**Mean nearest-neighbour distance and surface energy calculated for films with (001) faces**

We consider 10 films with (001) faces. Their mean nearest-neighbour distance and surface energy were calculated at the MACE-MPA-0 level with MACE and are listed in the table.

```json
[
  {"crystal": "EuS(001)", "crystal structure": "rock salt", "film": "11.7 Å", "mean nearest-neighbour distance (Å)": 2.896, "surface energy (J/m²)": 0.5},
  {"crystal": "Ba2SnO4(001)", "crystal structure": "I4/mmm", "film": "13.3 Å", "mean nearest-neighbour distance (Å)": 2.286, "surface energy (J/m²)": 0.5},
  {"crystal": "TaAlO4(001)", "crystal structure": "C2/m", "film": "6.2 Å", "mean nearest-neighbour distance (Å)": 1.874, "surface energy (J/m²)": 0.7},
  {"crystal": "SrCuO2(001)", "crystal structure": "Cmcm", "film": "6.0 Å", "mean nearest-neighbour distance (Å)": 2.042, "surface energy (J/m²)": 0.8},
  {"crystal": "TiRuGe(001)", "crystal structure": "P4/nmm", "film": "12.1 Å", "mean nearest-neighbour distance (Å)": 2.593, "surface energy (J/m²)": 1.2},
  {"crystal": "NiSi(001)", "crystal structure": "P2_13", "film": "11.3 Å", "mean nearest-neighbour distance (Å)": 2.331, "surface energy (J/m²)": 1.2},
  {"crystal": "CoNiSi4(001)", "crystal structure": "C2/m", "film": "6.4 Å", "mean nearest-neighbour distance (Å)": 2.318, "surface energy (J/m²)": 1.6},
  {"crystal": "LaLuO3(001)", "crystal structure": "P2_1/m", "film": "13.3 Å", "mean nearest-neighbour distance (Å)": 2.225, "surface energy (J/m²)": 1.7},
  {"crystal": "BeO(001)", "crystal structure": "P4_2/mnm", "film": "5.4 Å", "mean nearest-neighbour distance (Å)": 1.559, "surface energy (J/m²)": 2.0},
  {"crystal": "Mn2Co(001)", "crystal structure": "Fmmm", "film": "18.0 Å", "mean nearest-neighbour distance (Å)": 2.383, "surface energy (J/m²)": 2.9}
]
```

The largest mean nearest-neighbour distance in the table belongs to EuS(001) (2.896 Å), and the smallest to BeO(001) (1.559 Å). Within this table, the mean nearest-neighbour distance and the surface energy show no clear relation. Ba2SnO4(001) and CoNiSi4(001) have nearly the same mean nearest-neighbour distance, 2.286 Å and 2.318 Å, but clearly different surface energies, 0.5 J/m² and 1.6 J/m².